The table below lists the formation energies of 12 crystals of space group P2/m, calculated with PBE in CP2K. Note the mean atomic mass column: it comes straight from the formula rather than from the calculations.

| crystal | mean atomic mass (u) | formation energy (eV/atom) |
|---|---|---|
| Pb6Te5Se | 163.3 | −0.43 |
| TaRe2Mo | 162.3 | −0.06 |
| TaVRe2 | 151.1 | −0.22 |
| TiW3 | 149.8 | −0.05 |
| WMo3 | 117.9 | 0.00 |
| Cu2AuPdSn4 | 113.2 | −0.13 |
| Cd4Te2SeS | 102.0 | −0.38 |
| Zr2HfN3 | 67.2 | −1.80 |
| TiTa2VC4 | 63.6 | −0.74 |
| NbRu2WO8 | 50.6 | −1.65 |
| Y4PClO4 | 48.6 | −3.05 |
| WGe2SnO8 | 48.0 | −1.52 |

WMo3 has the highest formation energy in the table, at 0.00 eV/atom, whereas the lowest formation energy belongs to Y4PClO4, at −3.05 eV/atom. On the whole, the mean atomic mass is higher where the formation energy is higher. The trend does not hold everywhere. Compare WMo3 and Pb6Te5Se, with a formation energy of 0.00 eV/atom and −0.43 eV/atom respectively. Although WMo3 has the higher formation energy, its mean atomic mass of 117.9 u is lower than the 163.3 u found for Pb6Te5Se. A further exception is WGe2SnO8 compared with Zr2HfN3: WGe2SnO8 has the higher formation energy (−1.52 eV/atom against −1.80 eV/atom), yet its mean atomic mass is lower (48.0 u against 67.2 u). Averaged over the 3 crystals that contain oxygen, the formation energy is −2.07 eV/atom. The remaining crystals average −0.42 eV/atom.